## Calculated density of states near the Fermi level and work function for films with (111) faces

This table lists the density of states near the Fermi level and work function of 9 films with (111) faces. We calculate all values with r2SCAN in VASP. The crystal structures come from an earlier relaxation with PBE.

```
crystal     crystal structure    film  DOS within 0.2 eV of the Fermi level (states/eV per atom)  work function (eV)
TaIr3(111)         Cu3Au type   4.5 Å                                                        1.1                 4.9
ScPt3(111)         Cu3Au type   4.6 Å                                                        1.1                 4.8
LiPd3(111)         Cu3Au type   4.5 Å                                                        1.0                 4.7
Ni3Pd(111)         Cu3Au type   6.3 Å                                                        0.9                 4.7
LaBi3(111)         Cu3Au type   5.8 Å                                                        0.8                 3.8
ZrIr3(111)         Cu3Au type   4.6 Å                                                        0.6                 4.4
TiH2(111)            fluorite  12.8 Å                                                        0.6                 4.1
NiSi2(111)           fluorite   6.3 Å                                                        0.4                 4.6
YB6(111)                Pm-3m  11.8 Å                                                        0.1                 4.2
```

At 4.9 eV, the work function of TaIr3(111) is the largest in the table. LaBi3(111) sits at the other end with 3.8 eV. Crystals with a larger work function mostly have a higher density of states near the Fermi level as well. The tendency does not hold for NiSi2(111) and LaBi3(111). Although NiSi2(111) has a larger work function (4.6 eV, against 3.8 eV for LaBi3(111)), its density of states near the Fermi level of 0.4 states/eV per atom is lower than the 0.8 states/eV per atom of LaBi3(111).